Values of lattice parameter a and bulk modulus for crystals of space group P-43m that contain selenium

Here 10 crystals of space group P-43m that contain selenium are listed with lattice parameter a and bulk modulus. These values were calculated in VASP 6.6.1 with PBE. No calculation enters the mean atomic mass. It is fixed by the composition.

| crystal | mean atomic mass (u) | a (Å) | bulk modulus (GPa) |
|---|---|---|---|
| Rb4SeS4 | 61.01 | 6.824 | 13 |
| Na3Li4AgSe4 | 43.37 | 6.429 | 31 |
| Hg4TeSe3 | 145.86 | 6.369 | 40 |
| CdHg3Se4 | 128.76 | 6.255 | 43 |
| Cd3HgSe4 | 106.71 | 6.219 | 44 |
| ZnHg3Se4 | 122.88 | 6.134 | 46 |
| Zn4Te3Se | 90.41 | 6.072 | 46 |
| Zn3CdSe4 | 78.05 | 5.853 | 53 |
| MgZn3Se4 | 67.04 | 5.802 | 53 |
| ZnBe3Se4 | 51.04 | 5.324 | 70 |

Where the bulk modulus is higher, the lattice parameter a is usually smaller. Of the crystals in the table, ZnBe3Se4 has the highest bulk modulus, at 70 GPa. The lowest bulk modulus belongs to Rb4SeS4, at 13 GPa.